## Computed mean nearest-neighbour distance, density and bulk modulus for crystals that contain palladium

For 10 crystals that contain palladium, the mean nearest-neighbour distance, density and bulk modulus have been calculated with rVV10, using the unnamed code. The results are collected in the table below. The mean atomic mass is included for reference. It is obtained from the formula and does not depend on the calculations.

```
crystal            mean nearest-neighbour distance (Å)  density (g/cm³)  mean atomic mass (u)  bulk modulus (GPa)
HfPdTe4 (P2/m)                                    2.83            7.523                 132.6                37.4
PdTe2 (Pa-3)                                      2.80            7.741                 120.5                70.5
PdSe2 (CdI2 type)                                 2.58            6.950                  88.1                61.9
PdSe2 (Pbca)                                      2.53            6.904                  88.1                82.2
PdSe2 (Pa-3)                                      2.53            6.905                  88.1                82.5
PdSeS (P2_1/c)                                    2.32            5.654                  72.5                43.9
PdS2 (Pbca)                                       2.20            4.771                  56.8                47.9
ZrPdS4 (P2/m)                                     2.49            4.309                  54.3                40.1
PdSiS3 (C2/m)                                     2.21            3.612                  46.1                30.0
PdSe2O5 (C2/c)                                    1.78            4.828                  43.0                28.4
```

The values of density are bounded by those of PdTe2 and PdSiS3, at 7.741 g/cm³ and 3.612 g/cm³ respectively. In general, the higher the mean atomic mass, the higher the density, with some exceptions.

This does not hold for ZrPdS4 and PdSe2O5. The mean atomic mass is 54.3 u for ZrPdS4 and 43.0 u for PdSe2O5, while the density is 4.309 g/cm³ and 4.828 g/cm³, so the density of ZrPdS4 is lower. Although the atoms of ZrPdS4 are heavier, it is the less dense of the two because they take up more room, with a volume per atom of 20.93 Å³ against 14.80 Å³ for PdSe2O5. Averaged over the 4 crystals that contain sulfur, the density is 4.587 g/cm³. For the remaining crystals the mean is 6.809 g/cm³.